## Calculated volume per atom and density of crystals that contain aluminium

For 10 crystals that contain aluminium we list here the volume per atom and density, which were obtained from calculations with PET-OMat-S, carried out in UPET 0.3.1. The mean atomic mass in the table is not a result of the calculations but follows directly from the chemical formula.

| crystal | structure | volume per atom (Å³) | mean atomic mass (u) | density (g/cm³) |
|---|---|---|---|---|
| MnAl2CoPt4 | R-3m | 14.45 | 118.52 | 13.618 |
| AlW2C | P6_3/mmc | 13.49 | 101.67 | 12.510 |
| GaAlSb2 | P3m1 | 30.15 | 85.06 | 4.684 |
| Ta2Al9W | Fmmm | 15.70 | 65.71 | 6.949 |
| AlFe2 | P6/mmm | 12.48 | 46.22 | 6.148 |
| Al4InP5 | R3m | 21.90 | 37.76 | 2.864 |
| TiAl | Pmm2 | 16.48 | 37.42 | 3.772 |
| YScAlN3 | Imm2 | 11.75 | 33.81 | 4.779 |
| AlGaO3 | Cm | 10.31 | 28.94 | 4.662 |
| NbAlSi2O8 | I-4m2 | 10.03 | 25.34 | 4.195 |

The densities range from 2.864 g/cm³ for Al4InP5 up to 13.618 g/cm³ for MnAl2CoPt4. The mean atomic mass broadly follows the density, so that crystals whose density is higher tend to have a mean atomic mass that is higher too. Compare AlGaO3 and Al4InP5. Although the density of AlGaO3 is higher (4.662 g/cm³ against 2.864 g/cm³), its mean atomic mass (28.94 u) is lower than the 37.76 u of Al4InP5. The lower density of Al4InP5 may seem surprising, given that its atoms are heavier than those of AlGaO3. The explanation lies wholly in the volume per atom, which is 21.90 Å³ for Al4InP5 and only 10.31 Å³ for AlGaO3, and density is the mean atomic mass divided by this volume. AlFe2 and GaAlSb2 form another such case. The density of AlFe2 (6.148 g/cm³) is higher than that of GaAlSb2 (4.684 g/cm³), and still the mean atomic mass of AlFe2 is lower, at 46.22 u compared with 85.06 u. That GaAlSb2 is less dense than AlFe2 despite its heavier atoms follows from the room those atoms occupy. The volume per atom is 30.15 Å³ for GaAlSb2, compared with 12.48 Å³ for AlFe2, and because density equals mean atomic mass over volume per atom, this is the whole reason. A similar density does not imply a similar mean atomic mass, as GaAlSb2 and AlGaO3 show: their densities of 4.684 g/cm³ and 4.662 g/cm³ nearly coincide, while their mean atomic masses are 85.06 u and 28.94 u.